# Calculated lattice parameter a and lattice parameter b for crystals of space group Pmmm that contain nickel

6 crystals of space group Pmmm that contain nickel. Columns: lattice parameter a and lattice parameter b. Values calculated with PET-OMAD-S, run in UPET. The mean atomic mass column comes from the formula, not from the calculations.

```
crystal    a (Å)  b (Å)  mean atomic mass (u)
Al3Ni      2.798  3.676                 34.91
CoNi3Si8   3.793  5.360                 38.31
Co3NiSi8   3.760  5.327                 38.35
AlNiCuMo   3.675  3.615                 61.29
Cd3Ni3Au2  3.803  3.991                113.41
NiPdPtRu   3.754  3.779                115.32
```

Crystals with a larger lattice parameter b mostly have a larger lattice parameter a as well. Exception: Al3Ni has the larger lattice parameter b (3.676 Å vs 3.615 Å for AlNiCuMo), but its lattice parameter a is smaller (2.798 Å vs 3.675 Å). Similar lattice parameter b, different lattice parameter a: Al3Ni (3.676 Å, 2.798 Å) and AlNiCuMo (3.615 Å, 3.675 Å). CoNi3Si8 has the largest lattice parameter b in the table, 5.360 Å. AlNiCuMo has the smallest, 3.615 Å.